# Calculated maximum atomic spin moment and maximum gap near the Fermi level for point defects in crystals that contain caesium

Using PBE in SIESTA, we computed the maximum atomic spin moment and maximum gap near the Fermi level of 7 point defects in crystals that contain caesium. The table summarizes these results. Structural relaxation preceded these calculations and used PBEsol.

```
crystal   crystal structure                                               defect  max. spin moment of an atom (μB)  max. gap near the Fermi level (eV)
Cs2NaCl3              P-3m1                         Na vacancy, cell of 23 atoms                              0.13                                 5.0
CsCl              CsCl type                    Cl interstitial, cell of 33 atoms                              0.42                                 3.8
Cs2PdF6               Fm-3m                           Au-doped, cell of 36 atoms                              0.39                                 0.8
CsCdF3     cubic perovskite                                              4.17% O                              0.92                                 3.0
CsBr              CsCl type                    Br interstitial, cell of 33 atoms                              0.39                                 2.9
CsI               rock salt                           Se-doped, cell of 32 atoms                              0.90                                 3.4
CsRb3H4               Pm-3m  H vacancy (next to 2 Cs and 4 Rb), cell of 31 atoms                              0.13                                 2.1
```

The Na vacancy in Cs2NaCl3 has the largest maximum gap near the Fermi level in the table, at 5.0 eV. Au-doped Cs2PdF6 has the smallest, at 0.8 eV. No systematic dependence of the maximum atomic spin moment on the maximum gap near the Fermi level appears in these data.